Maximum atomic spin moments of crystals of two elements: calculated values

The maximum atomic spin moments of 16 crystals of two elements were obtained from LDA (VWN) calculations performed with FLEUR and are collected in the table. The calculations were based on structures relaxed in advance with PBE. The mean atomic mass is not a result of the calculations but follows directly from the chemical formula.

| crystal | structure | max. spin moment of an atom (μB) | mean atomic mass (u) |
|---|---|---|---|
| CoO | rock salt | 2.467 | 37.47 |
| MnNi3 | Cu3Au type | 3.007 | 57.75 |
| FeNi3 | Cu3Au type | 2.850 | 57.98 |
| CoCu2 | CdI2 type | 1.516 | 62.01 |
| Ti3Ag | Cu3Au type | 0.000 | 62.87 |
| Ni5Pd | P-6m2 | 0.719 | 66.65 |
| Co2Ru3 | P-3m1 | 0.722 | 84.22 |
| FePd3 | Cu3Au type | 3.280 | 93.78 |
| In2Fe | Fmmm | 2.024 | 95.16 |
| HfFe2 | cubic Laves | 1.741 | 96.73 |
| HfFe2 | P6_3/mmc | 1.608 | 96.73 |
| FeSn2 | I4/mcm | 1.738 | 97.75 |
| HfCo2 | cubic Laves | 0.301 | 98.79 |
| FeSb2 | Fmmm | 2.042 | 99.79 |
| MnAu | CsCl type | 3.776 | 125.95 |
| MnHg | CsCl type | 3.705 | 127.76 |

Among the crystals listed, the maximum atomic spin moment is largest for MnAu, at 3.776 μB, and smallest for Ti3Ag, at 0.000 μB. From the values obtained, no clear connection between the maximum atomic spin moment and the mean atomic mass is found. For the 3 entries that contain manganese, the maximum atomic spin moment averages 3.496 μB. The remaining entries average 1.616 μB.